### Point defects in crystals that contain tellurium: maximum atomic spin moment and maximum gap near the Fermi level

The following table reports calculated maximum atomic spin moment and maximum gap near the Fermi level for 8 point defects in crystals that contain tellurium. The calculations were made with PBE+D3(BJ), and CP2K was used throughout. Structural relaxation preceded these calculations and was carried out with PBE.

```
crystal     crystal structure                                                                    defect  max. spin moment of an atom (μB)  max. gap near the Fermi level (eV)
ZnCdTeSe                 P3m1                                       Cd-on-Te antisite, cell of 36 atoms                             0.000                               1.032
Ba2TeO                   C2/m  Te vacancy, +0.75% biaxial strain in the (11-20) plane, cell of 35 atoms                             0.001                               1.012
Li3SbTe4                P-43m                                              Li vacancy, cell of 31 atoms                             0.192                               0.539
B2TeS2                 I4_1md                                                Sn-doped, cell of 30 atoms                             0.230                               0.736
Ga2TeSe                     –                                Ga-on-Se antisite, sheet, cell of 36 atoms                             0.295                               0.717
BiTeI                       –                                                           14.3% Si, sheet                             0.344                               0.466
Li2AlGaTe4                I-4                                              Al vacancy, cell of 31 atoms                             0.469                               1.044
BaTe                rock salt                                          C interstitial, cell of 33 atoms                             1.449                               1.000
```

At the upper end of the range in maximum atomic spin moment stands the C interstitial in BaTe, with 1.449 μB. At the lower end stands the Cd-on-Te antisite in ZnCdTeSe, with 0.000 μB. For the crystals listed, knowledge of the maximum atomic spin moment gives little indication of the maximum gap near the Fermi level.